# Calculated degree of spin polarisation near the Fermi level and maximum atomic spin moment for crystals of space group P-62m

In this exercise we look at 6 crystals of space group P-62m. Their degree of spin polarisation near the Fermi level and maximum atomic spin moment were calculated with LDA, using SIESTA, and are listed in the table. Structures were not relaxed with the method used here but earlier, with PBEsol.

```
crystal     degree of spin polarisation (%)  max. spin moment of an atom (μB)
Li6CoSn2                               58.6                             1.242
Li6CoBi2                               49.6                             1.196
Li6CoPb2                               55.7                             1.220
Co3W3SiGe2                             10.6                             0.211
Li6CoAs2                               43.5                             1.049
Li6CoSb2                               48.1                             1.200
```

A larger maximum atomic spin moment mostly goes with a higher degree of spin polarisation near the Fermi level in this table. The tendency does not hold for Li6CoSb2 and Li6CoBi2: Li6CoSb2 has the larger maximum atomic spin moment, 1.200 μB against 1.196 μB, but a lower degree of spin polarisation near the Fermi level, 48.1 % against 49.6 %. For Li6CoAs2 43.5 %, Li6CoSb2 48.1 %, Li6CoBi2 49.6 %, where a single element moves down its group, the degree of spin polarisation near the Fermi level rises every time. For the degree of spin polarisation near the Fermi level, the extremes are Li6CoSn2 at 58.6 % and Co3W3SiGe2 at 10.6 %.